## Density of states near the Fermi level, density, lattice parameter a and formation energy of crystals of space group P3m1 that contain carbon

This table gives density of states near the Fermi level, density, lattice parameter a and formation energy for 11 crystals of space group P3m1 that contain carbon. The values are not measured. They were calculated with HSE06, using the unnamed plane-wave code.

```
crystal	DOS within 0.2 eV of the Fermi level (states/eV per atom)	density (g/cm³)	a (Å)	formation energy (eV/atom)
TiNb2GeC4	0.2	5.58	3.388	0.0622
Ta2NbSiC4	0.2	8.46	3.288	-0.0276
Ta2Nb2CN	0.3	11.70	3.104	-0.8384
Nb3VCN3	0.3	7.76	2.914	-1.0004
TiNb2SiC4	0.3	5.04	3.334	-0.0635
WMoSi2C4	0.3	7.02	3.085	0.2253
TiWSiC3	0.3	6.84	3.165	0.1185
Si2Ge3C	0.1	4.39	3.687	0.4393
HfTa2SiC4	0.4	9.50	3.355	-0.0648
Ti2Ta2CN	0.5	10.27	3.049	-1.0025
Ge3Pb2C	0.1	7.37	4.055	0.6359
```

As a rule of thumb for this table, the higher the formation energy, the larger the lattice parameter a. Not every pair of crystals follows it. Compare WMoSi2C4 and HfTa2SiC4. WMoSi2C4 has the higher formation energy, 0.2253 eV/atom against -0.0648 eV/atom. Its lattice parameter a, however, is smaller: 3.085 Å against 3.355 Å.